For this exercise I calculated the volume per atom, band gap and formation energy of 11 crystals that contain yttrium with PBEsol, running VASP, and collected the results in the table below. Unlike the other columns, the mean atomic mass needs no calculation beyond the formula.

```json
[
  {"crystal": "LuYZn17", "structure": "R3m", "volume per atom (Å³)": 15.11, "band gap (eV)": 0.00, "formation energy (eV/atom)": -0.2353, "mean atomic mass (u)": 72.4},
  {"crystal": "Y2MnNiPb2", "structure": "P-4m2", "volume per atom (Å³)": 22.31, "band gap (eV)": 0.00, "formation energy (eV/atom)": -0.2858, "mean atomic mass (u)": 117.6},
  {"crystal": "Y2InP3", "structure": "P-6m2", "volume per atom (Å³)": 22.00, "band gap (eV)": 0.00, "formation energy (eV/atom)": -0.9294, "mean atomic mass (u)": 64.3},
  {"crystal": "Y2Pd2SiTe", "structure": "R3m", "volume per atom (Å³)": 21.90, "band gap (eV)": 0.21, "formation energy (eV/atom)": -1.0083, "mean atomic mass (u)": 91.1},
  {"crystal": "LaYSe3", "structure": "P3m1", "volume per atom (Å³)": 27.29, "band gap (eV)": 1.51, "formation energy (eV/atom)": -1.8535, "mean atomic mass (u)": 92.9},
  {"crystal": "La3YSe4", "structure": "Pm-3m", "volume per atom (Å³)": 26.30, "band gap (eV)": 0.00, "formation energy (eV/atom)": -1.9602, "mean atomic mass (u)": 102.7},
  {"crystal": "YZrN2", "structure": "R-3m", "volume per atom (Å³)": 12.85, "band gap (eV)": 0.00, "formation energy (eV/atom)": -1.9662, "mean atomic mass (u)": 52.0},
  {"crystal": "LuYIn2O6", "structure": "Imm2", "volume per atom (Å³)": 13.19, "band gap (eV)": 1.93, "formation energy (eV/atom)": -2.5303, "mean atomic mass (u)": 59.0},
  {"crystal": "Lu2YBiO6", "structure": "P4/mmm", "volume per atom (Å³)": 14.31, "band gap (eV)": 0.35, "formation energy (eV/atom)": -2.5419, "mean atomic mass (u)": 74.4},
  {"crystal": "YInO3", "structure": "R3c", "volume per atom (Å³)": 13.51, "band gap (eV)": 2.66, "formation energy (eV/atom)": -2.6425, "mean atomic mass (u)": 50.3},
  {"crystal": "YHfNO2", "structure": "Pmma", "volume per atom (Å³)": 13.34, "band gap (eV)": 0.86, "formation energy (eV/atom)": -2.6676, "mean atomic mass (u)": 62.7}
]
```

Crystals with a higher formation energy mostly have a smaller band gap. There are exceptions, such as Y2Pd2SiTe and YZrN2: Y2Pd2SiTe has the higher formation energy (-1.0083 eV/atom against -1.9662 eV/atom), yet its band gap is larger (0.21 eV against 0.00 eV). I split the table into the 4 crystals that contain oxygen and the remaining ones. Their mean band gaps are 1.45 eV and 0.25 eV.